Band gaps of crystals that contain phosphorus

This table covers band gaps for 9 crystals that contain phosphorus. The numbers come from calculations. They were run in VASP with r2SCAN+rVV10. The geometries were not relaxed in this step. They had been relaxed with PBE+D3(BJ) before. The mean atomic mass is not a calculated result. It follows from the formula.

| crystal | structure | mean atomic mass (u) | band gap (eV) |
|---|---|---|---|
| AgPH2O2 | C2/m | 28.81 | 2.433 |
| Al2B2PN3 | Pmm2 | 18.57 | 1.297 |
| Al2PN | P-6m2 | 24.74 | 0.716 |
| In2B4P3N3 | Amm2 | 33.99 | 0.652 |
| SnPbSbP | R3m | 119.66 | 0.516 |
| GeSnP2 | R3m | 63.32 | 0.452 |
| RhP4 | Immm | 45.36 | 0.000 |
| IrP4 | Immm | 63.22 | 0.000 |
| Zn2HgBiP | P4mm | 114.26 | 0.000 |

A larger band gap mostly goes with a lower mean atomic mass. The link is not strict. An exception is SnPbSbP compared with RhP4. Its band gap is larger: 0.516 eV versus 0.000 eV. Its mean atomic mass is higher: 119.66 u versus 45.36 u.